For 6 crystals of space group Cmmm that contain nitrogen, the following table gives the lattice parameter b, minimum direct gap and lattice parameter a as calculated with LDA in Quantum ESPRESSO 7.5. Keep in mind that these calculations say nothing about whether every crystal here can be made, and some are known only on paper.

```
crystal    b (Å)  minimum direct gap (eV)   a (Å)
Al3InN4     8.37                    3.221  5.9328
ScAlGa2N4   8.39                    0.520  5.9615
ScAlIn2N4   8.86                    1.213  6.2689
Sc3InN4     8.99                    0.644  6.2875
Y2ScAlN4    9.33                    0.249  6.4542
Y3InN4      9.62                    0.732  6.6756
```

Of all the crystals in the table, Y3InN4 has the largest lattice parameter a at 6.6756 Å, while Al3InN4 has the smallest lattice parameter a at 5.9328 Å. There are no exceptions in this table: the ranking by lattice parameter a and the ranking by lattice parameter b are identical.